I calculated the Poisson's ratio and Young's modulus of 6 crystals of three elements with r2SCAN in the unnamed code, and the table below lists the results. The mean atomic mass is not a result of the calculations. It follows from the formula.

| crystal | structure | mean atomic mass (u) | Poisson's ratio | Young's modulus (GPa) |
|---|---|---|---|---|
| MgSiN2 | P3m1 | 20 | 0.27 | 230 |
| NaHgP | P6_3mc | 85 | 0.31 | 37 |
| Mg3Te2Se | P3m1 | 68 | 0.34 | 39 |
| MgCdTe2 | P-4m2 | 98 | 0.34 | 37 |
| Li4Mg3Bi | Im-3m | 39 | 0.21 | 50 |
| Fe2Si3Ge | I4mm | 45 | 0.21 | 322 |

As a rough rule, a higher Young's modulus comes with a lower mean atomic mass in these crystals. Compare Fe2Si3Ge and MgSiN2. The Young's modulus of Fe2Si3Ge is higher (322 GPa against 230 GPa), and still its mean atomic mass is higher (45 u against 20 u).